Minimum direct gap and Young's modulus in a set of crystals that contain gallium

We calculated the minimum direct gap and Young's modulus of 10 crystals that contain gallium with r2SCAN+D3(BJ), using VASP, and the results are collected in the table. The column for mean atomic mass is determined by the formula alone, not by the calculations.

```
crystal             minimum direct gap (eV)  mean atomic mass (u)  Young's modulus (GPa)
GaP (zinc blende)                       2.5                    50                    146
GaN (wurtzite)                          2.4                    42                    290
Ga3As2P (Imm2)                          1.5                    65                    129
Al3GaSb2P2 (P-4m2)                      1.1                    57                    103
GaInSe2 (P-6m2)                         1.0                    86                     46
Al3GaSb2As2 (Amm2)                      0.8                    68                     97
AlGaIn2As4 (Pmm2)                       0.8                    78                     93
Ga3SbAsP (Imm2)                         0.7                    73                     98
AlGaIn2Sb4 (Pmm2)                       0.5                   102                     69
GaSb (wurtzite)                         0.4                    96                     85
```

The Young's modulus spans from 46 GPa for GaInSe2 up to 290 GPa for GaN. If we compare the mean atomic mass with the Young's modulus, the one generally rises as the other falls, though not in every case. The tendency does not always hold. For Ga3As2P the mean atomic mass is 65 u, for Al3GaSb2P2 it is 57 u. The Young's modulus of Ga3As2P is 129 GPa, which is higher than the 103 GPa of Al3GaSb2P2. Averaged over the 3 crystals that contain indium, the Young's modulus comes to 69 GPa. For the remaining crystals the mean is 135 GPa.